## Table of maximum atomic spin moment, maximum gap near the Fermi level and defect formation energy for point defects in crystals that contain magnesium

Consider 7 point defects in crystals that contain magnesium. For each of them, maximum atomic spin moment, maximum gap near the Fermi level and defect formation energy were calculated with PBE, using Quantum ESPRESSO, and the results are collected in the table.

```
crystal    crystal structure                                      defect  max. spin moment of an atom (μB)  max. gap near the Fermi level (eV)  defect formation energy (eV)
Mg2CoO4               spinel                Mg vacancy, cell of 27 atoms                               2.7                               0.241                           6.9
Mg4MnO5                 R-3m   O vacancy (site 3 of 3), cell of 39 atoms                               4.1                               0.273                           6.6
MgZnCdO3                  Cm  Cd vacancy (site 1 of 2), cell of 35 atoms                               0.3                               0.949                           4.3
Mg3Zn5O8                  Pm  Mg vacancy (site 3 of 3), cell of 31 atoms                               0.3                               1.486                           7.9
Mg2GeSnO6                 R3  Mg vacancy (site 2 of 2), cell of 39 atoms                               0.3                               1.973                           8.6
MgZnO2                Pmc2_1                Mg vacancy, cell of 31 atoms                               0.3                               2.051                           8.1
Mg2SiGeO6                 R3  Mg vacancy (site 2 of 2), cell of 39 atoms                               0.3                               4.213                           8.3
```

At the top of the range stands the Mg vacancy in Mg2SiGeO6, with a maximum gap near the Fermi level of 4.213 eV. At the bottom stands the Mg vacancy in Mg2CoO4, with 0.241 eV. As a rule, though not without exceptions, a larger maximum gap near the Fermi level goes with a smaller maximum atomic spin moment in this table. Compare the O vacancy in Mg4MnO5 with the Mg vacancy in Mg2CoO4. With 0.273 eV against 0.241 eV, the O vacancy in Mg4MnO5 has the larger maximum gap near the Fermi level, and still its maximum atomic spin moment is larger: 4.1 μB against 2.7 μB.

The defects are neutral, and their energies are for atoms exchanged with the pure elements.